### Maximum atomic spin moment and density of states near the Fermi level of point defects in crystals that contain iron

Each of the 18 point defects in crystals that contain iron in the table was calculated with r2SCAN using the unnamed plane-wave code, and the columns give their maximum atomic spin moment and density of states near the Fermi level. Before these calculations, the structures were relaxed with a different method, PBEsol.

| crystal | crystal structure | defect | max. spin moment of an atom (μB) | DOS within 0.4 eV of the Fermi level (states/eV per atom) |
|---|---|---|---|---|
| Cr2FeS4 | spinel | Fe-on-Cr antisite, cell of 28 atoms | 3.116 | 0.370 |
| Fe6PdPt | P4/mmm | Ni-doped, cell of 32 atoms | 3.039 | 0.773 |
| FeCo | CsCl type | Ga-doped, cell of 32 atoms | 3.060 | 0.327 |
| BaFe2As2 | I4/mmm | Zn-doped, cell of 25 atoms | 2.484 | 0.701 |
| FeNiPt2 | P4/mmm | Fe vacancy, cell of 31 atoms | 3.480 | 0.551 |
| FeCoNi | I4mm | Pt-doped, cell of 27 atoms | 2.928 | 0.778 |
| Fe3Sn | Fm-3m | Sn vacancy, cell of 31 atoms | 2.957 | 0.486 |
| MnFe2Ni6Pd3 | Pm | Fe-on-Pd antisite (next to 2 Fe, 2 Mn, 6 Ni and 2 Pd), cell of 24 atoms | 3.728 | 0.548 |
| FePd3 | Cu3Au type | Pd vacancy, cell of 31 atoms | 3.529 | 0.679 |
| Fe2CoNi5 | Pmmm | Al-doped, cell of 32 atoms | 3.084 | 0.491 |
| FeP | Pnma | C interstitial, cell of 33 atoms | 0.984 | 0.222 |
| Ba2NbFeO6 | P4/mmm | O vacancy (next to 2 Nb), cell of 29 atoms | 3.497 | 0.203 |
| Fe7Ni | Cmmm | Fe-on-Ni antisite, cell of 32 atoms | 2.828 | 0.531 |
| FeNiB2 | I-4m2 | B vacancy (site 2 of 2), cell of 31 atoms | 2.100 | 0.384 |
| Fe4Co3Rh | P4/mmm | Rh vacancy, cell of 31 atoms | 3.154 | 0.401 |
| Fe | bcc | N interstitial, cell of 33 atoms | 2.715 | 0.591 |
| MnAlFeAu | F-43m | Cu-doped, cell of 32 atoms | 3.448 | 0.507 |
| Fe7Co4Ni3 | P4/mmm | 14.3% Zn | 3.112 | 0.658 |

The maximum atomic spin moment ranges from 0.984 μB for the C interstitial in FeP to 3.728 μB for the Fe-on-Pd antisite in MnFe2Ni6Pd3. No clear trend links the density of states near the Fermi level to the maximum atomic spin moment among the entries listed. The 3 crystals that contain palladium have a mean maximum atomic spin moment of 3.432 μB, compared with 2.863 μB for the rest.